The table lists bulk modulus, maximum zone-centre phonon frequency without LO shift, Young's modulus and minimum optical phonon frequency for 15 crystals that contain titanium. We compute all values with MACE-MPA-0 in MACE.

| crystal | bulk modulus (GPa) | max. phonon at Γ, no LO shift (cm⁻¹) | Young's modulus (GPa) | min. optical phonon at Γ (cm⁻¹) |
|---|---|---|---|---|
| TiVMn (Imma) | 181.6 | 244.8 | 175 | 136.5 |
| TiMnGa2 (Pmmm) | 113.5 | 256.1 | 147 | 74.8 |
| TiSn3Te4S4 (C2/m) | 26.4 | 277.0 | 31 | 18.3 |
| Ti3Al8Mo (Imm2) | 130.7 | 351.7 | 174 | 101.7 |
| TiCo2PdSi8 (P4/mmm) | 142.5 | 371.4 | 134 | 88.3 |
| ZrTi2NbSi4 (Pm) | 155.9 | 392.4 | 230 | 128.1 |
| Ti6SiGe2 (P-62m) | 151.5 | 434.1 | 205 | 135.7 |
| TiCrN2 (P2/m) | 221.1 | 474.2 | 245 | 60.9 |
| Ti2Cr2AlN3 (P6_3mc) | 191.1 | 515.1 | 271 | 58.9 |
| HfTi2MoN4 (P4/mmm) | 254.0 | 527.0 | 270 | 85.1 |
| HfTi2NbN4 (Pmm2) | 256.7 | 549.0 | 305 | 83.7 |
| MgTi4CoO8 (F-43m) | 180.8 | 583.0 | 130 | 123.5 |
| HfTi2O5 (Cm) | 105.3 | 593.5 | 107 | 62.7 |
| TiZn2SnO6 (C2/m) | 123.4 | 704.1 | 169 | -202.8 |
| TiSi2GeO8 (P-1) | 240.6 | 854.5 | 387 | 167.6 |

The bulk modulus and the Young's modulus tend to rise together here: a higher bulk modulus usually comes with a higher Young's modulus. MgTi4CoO8 and Ti3Al8Mo do not fit the tendency. With the higher bulk modulus (180.8 GPa against 130.7 GPa), MgTi4CoO8 still has the lower Young's modulus (130 GPa against 174 GPa). Among these crystals, 4 contain nitrogen. Their Young's modulus averages 273 GPa, while the rest average 172 GPa. We write imaginary phonon frequencies as negative values in the table. A structure with one of them is not stable in this form. These calculations do not show whether all of these crystals can be made, and some exist only on paper.